**Computed density, mean nearest-neighbour distance and c-axis lattice thermal conductivity at 300 K for crystals of space group P-3m1**

Using UPET at the PET-MAD-S 1.6 level, I obtained the density, mean nearest-neighbour distance and c-axis lattice thermal conductivity at 300 K for 7 crystals of space group P-3m1, as tabulated below. The mean atomic mass in the table is not a result of the calculations but follows directly from each formula.

```
crystal   density (g/cm³)  mean nearest-neighbour distance (Å)  mean atomic mass (u)  c-axis lattice thermal conductivity at 300 K (W/(m K))
SrMg2N2              3.78                                2.280                    33                                                       8
BaMg2As2             4.12                                2.838                    67                                                       5
CaZn2As2             5.11                                2.613                    64                                                       3
Li2SnN2              5.37                                2.095                    32                                                       8
BaMg2Bi2             5.79                                3.089                   121                                                       5
Sc2InN3              5.84                                2.255                    41                                                      12
MgCd2O3              6.98                                2.246                    50                                                       6
```

In terms of mean nearest-neighbour distance, BaMg2Bi2 (3.089 Å) and Li2SnN2 (2.095 Å) mark the two ends of the set. As a rule, though not without exceptions, the crystals with a larger mean nearest-neighbour distance are also those whose mean atomic mass is higher. An exception: SrMg2N2 has a larger mean nearest-neighbour distance than MgCd2O3 (2.280 Å against 2.246 Å), yet its mean atomic mass of 33 u is lower than the 50 u of MgCd2O3.